The table below lists the formation energy, density of states near the Fermi level and volume per atom of 12 crystals of space group I4/mmm that contain nickel, which I calculated with r2SCAN+rVV10 in the unnamed code. The mean atomic mass was derived from the formula rather than from the runs.

```
crystal	formation energy (eV/atom)	DOS within 0.2 eV of the Fermi level (states/eV per atom)	mean atomic mass (u)	volume per atom (Å³)
InNiSn	-0.14	0.3	97.41	19.1
Ni4Sn2BiSb	0.15	0.6	100.37	18.0
NiAuSn	-0.09	0.6	124.79	17.0
Ni4AgSn2Sb	0.24	0.6	87.73	16.9
NiPdSn	-0.26	0.6	94.61	15.8
Fe2NiPt5	-0.28	0.6	143.22	14.0
ZrNi2Si2	-0.86	0.5	52.96	13.5
InNi2Cu	-0.07	0.3	73.94	12.7
V3Ni2	-0.16	0.9	54.04	11.8
GaNi7P2	-0.47	0.5	54.25	11.3
MnCo5Ni2	-0.06	0.6	58.37	11.0
Ni8W	-0.01	1.2	72.60	10.8
```

There was a general tendency for a larger volume per atom to go with a higher mean atomic mass. One exception was ZrNi2Si2: its volume per atom was larger than that of Ni8W (13.5 Å³ against 10.8 Å³), yet its mean atomic mass was lower (52.96 u against 72.60 u). In terms of volume per atom, InNiSn was at the top with 19.1 Å³ and Ni8W at the bottom with 10.8 Å³. Taking only the 5 crystals that contain tin, I got a mean volume per atom of 17.4 Å³. The others gave a mean of 12.2 Å³.